Maximum zone-centre phonon frequency without LO shift, elastic constant C12 and elastic constant C44 for a set of crystals that contain lead

This table holds calculated maximum zone-centre phonon frequency without LO shift, elastic constant C12 and elastic constant C44 for 11 crystals that contain lead. The calculations were done in UPET 0.3.1 at the PET-OMAD-S level.

```json
[
  {"crystal": "SnPbO3", "structure": "cubic perovskite", "max. phonon at Γ, no LO shift (cm⁻¹)": 665.9, "C12 (GPa)": 92.5, "C44 (GPa)": 72},
  {"crystal": "Ti4HgPbC2", "structure": "P-6m2", "max. phonon at Γ, no LO shift (cm⁻¹)": 630.3, "C12 (GPa)": 83.4, "C44 (GPa)": 59},
  {"crystal": "Ti3PbB", "structure": "Pm-3m", "max. phonon at Γ, no LO shift (cm⁻¹)": 665.4, "C12 (GPa)": 57.0, "C44 (GPa)": 54},
  {"crystal": "GePb5C4", "structure": "R3m", "max. phonon at Γ, no LO shift (cm⁻¹)": 520.8, "C12 (GPa)": 51.2, "C44 (GPa)": 20},
  {"crystal": "Li2PbAsP", "structure": "P4mm", "max. phonon at Γ, no LO shift (cm⁻¹)": 413.8, "C12 (GPa)": 43.5, "C44 (GPa)": 6},
  {"crystal": "Li4CdPdPb2", "structure": "R3m", "max. phonon at Γ, no LO shift (cm⁻¹)": 317.8, "C12 (GPa)": 33.9, "C44 (GPa)": 14},
  {"crystal": "SiPb2", "structure": "fluorite", "max. phonon at Γ, no LO shift (cm⁻¹)": 155.9, "C12 (GPa)": 33.5, "C44 (GPa)": 2},
  {"crystal": "Si3Sn2Pb3", "structure": "R3m", "max. phonon at Γ, no LO shift (cm⁻¹)": 315.9, "C12 (GPa)": 31.2, "C44 (GPa)": 16},
  {"crystal": "SnPb6S7", "structure": "R-3", "max. phonon at Γ, no LO shift (cm⁻¹)": 205.7, "C12 (GPa)": 28.2, "C44 (GPa)": 46},
  {"crystal": "Li2InPb", "structure": "P4/mmm", "max. phonon at Γ, no LO shift (cm⁻¹)": 295.2, "C12 (GPa)": 14.1, "C44 (GPa)": 23},
  {"crystal": "RbPbI3", "structure": "cubic perovskite", "max. phonon at Γ, no LO shift (cm⁻¹)": 79.1, "C12 (GPa)": 3.5, "C44 (GPa)": 2}
]
```

If one sorts the crystals by elastic constant C12, the maximum zone-centre phonon frequency without LO shift mostly increases along with it: a higher elastic constant C12 tends to come with a higher maximum zone-centre phonon frequency without LO shift. Compare SiPb2 with Li2InPb. The elastic constant C12 of SiPb2 is higher (33.5 GPa against 14.1 GPa), while its maximum zone-centre phonon frequency without LO shift is lower (155.9 cm⁻¹ against 295.2 cm⁻¹), contrary to the tendency. The maximum zone-centre phonon frequency without LO shift ranges from 79.1 cm⁻¹ for RbPbI3 to 665.9 cm⁻¹ for SnPbO3.